# Crystals of four elements and their calculated mean nearest-neighbour distances

The following table gives mean nearest-neighbour distances for 6 crystals of four elements. The values were obtained from r2SCAN50 calculations performed with VASP. The values of mean atomic mass derive from the composition, not from the calculations.

```
crystal     structure  mean nearest-neighbour distance (Å)  mean atomic mass (u)
GaHgSbTe          R3m                                2.653                 129.9
MgHgSn2As4        I-4                                2.583                  95.3
GaHgSbSe          R3m                                2.531                 117.8
CdCu2SnSe4      I-42m                                2.483                  84.3
GaHgSbS           R3m                                2.450                 106.0
KLiTa2O6           R3                                1.993                  50.4
```

- In general, the mean atomic mass is higher where the mean nearest-neighbour distance is larger, although the trend is not strict.
- The tendency does not hold for MgHgSn2As4 compared with GaHgSbSe. Although the mean nearest-neighbour distance of MgHgSn2As4 is larger, 2.583 Å as opposed to 2.531 Å, its mean atomic mass of 95.3 u is lower than the 117.8 u of GaHgSbSe.
- The mean nearest-neighbour distance increases monotonically along the series GaHgSbS 2.450 Å, GaHgSbSe 2.531 Å, GaHgSbTe 2.653 Å, in which only one element changes down its group.